This file covers 11 crystals that contain lead. Their effective hole mass and minimum direct gap are results of calculations with LDA in SIESTA, not measured values. Structural relaxation was carried out separately, with r2SCAN, before the properties were computed.

```
crystal	structure	hole mass (mₑ)	minimum direct gap (eV)
ZnSn2Pb3S6	P4mm	0.149	0.308
Ge2PbTe2Se	Cm	0.284	0.639
Zr2HfPb3S9	P3m1	0.775	0.721
Ti3SnPb2O9	P4/mmm	0.425	1.326
Zr2SnPbO6	Pmm2	0.570	1.679
ZrIn2PbO6	R32	1.958	2.078
Sc2ZrPbO6	R32	2.860	2.299
TiSnPb2O6	Fm-3m	0.782	2.537
ZrAl2PbO6	R32	1.218	2.772
CaHf2PbO6	Amm2	0.646	3.348
Al2PbB2O7	R32	3.629	4.413
```

Al2PbB2O7 shows the largest minimum direct gap in the set, 4.413 eV, while ZnSn2Pb3S6 shows the smallest, 0.308 eV. A larger minimum direct gap goes, for most of the crystals, with a larger effective hole mass.

One case that departs from this is CaHf2PbO6, whose minimum direct gap of 3.348 eV exceeds the 2.078 eV of ZrIn2PbO6, while its effective hole mass of 0.646 mₑ is smaller than the 1.958 mₑ of ZrIn2PbO6. Another exception is found for Zr2SnPbO6 and Zr2HfPb3S9. Of the two, Zr2SnPbO6 has the larger minimum direct gap, at 1.679 eV against 0.721 eV, while its effective hole mass (0.570 mₑ) is smaller than that of Zr2HfPb3S9 (0.775 mₑ). Separating the 8 crystals that contain oxygen from the others gives mean values of the minimum direct gap of 2.556 eV and 0.556 eV, respectively.